**Calculated effective electron mass and band gap of crystals of space group Ama2**

Listed below are 11 crystals of space group Ama2 together with their effective electron mass and band gap, as calculated with PBEsol in GPAW.

```
crystal,electron mass (mₑ),band gap (eV)
Lu2ScTaO7,1.1,3.303
AuBiO3,1.1,0.821
Sr2SnS4,0.4,2.451
CsAg2Br2Cl,0.4,2.137
Ga2CdS4,0.2,0.918
Mg2SiSnN4,0.2,0.828
Ga2HgS4,0.2,0.578
In2CdS4,0.2,0.954
MgAg2GeS4,0.1,0.591
Zn2AlCuTe4,0.1,0.655
ZnIn2Se4,0.1,0.716
```

The band gap spans a range from 0.578 eV for Ga2HgS4 to 3.303 eV for Lu2ScTaO7. On the whole, the band gap is larger in crystals whose effective electron mass is larger, although not in every case. One exception is AuBiO3: its effective electron mass of 1.1 mₑ is larger than that of In2CdS4 (0.2 mₑ), but its band gap, 0.821 eV, is smaller than the 0.954 eV of In2CdS4. Likewise, Ga2HgS4 and ZnIn2Se4 do not follow the general pattern: the effective electron mass is larger for Ga2HgS4 (0.2 mₑ) than for ZnIn2Se4 (0.1 mₑ), while the band gap is smaller for Ga2HgS4 (0.578 eV) than for ZnIn2Se4 (0.716 eV).